### Crystals that contain aluminium: calculated effective hole mass and band gap

Below are 7 crystals that contain aluminium with their effective hole mass and band gap, as calculated using VASP with r2SCAN. Relaxation of the crystal structures had been carried out with PBEsol beforehand.

```
crystal	hole mass (mₑ)	band gap (eV)
Al3As2P (Cm)	0.298	1.8
Al3P2N (Cmc2_1)	0.618	2.3
Al5InN6 (P2/m)	0.861	4.2
AlGaInAs3 (Cm)	0.155	1.1
Al3InAs4 (Cc)	0.258	1.8
Al2GaAs2P (Cm)	0.255	1.7
Al2GaInSb4 (Cm)	0.133	0.8
```

The largest effective hole mass in the table belongs to Al5InN6 (0.861 mₑ), the smallest to Al2GaInSb4 (0.133 mₑ). By and large, band gap increases along with effective hole mass across these crystals.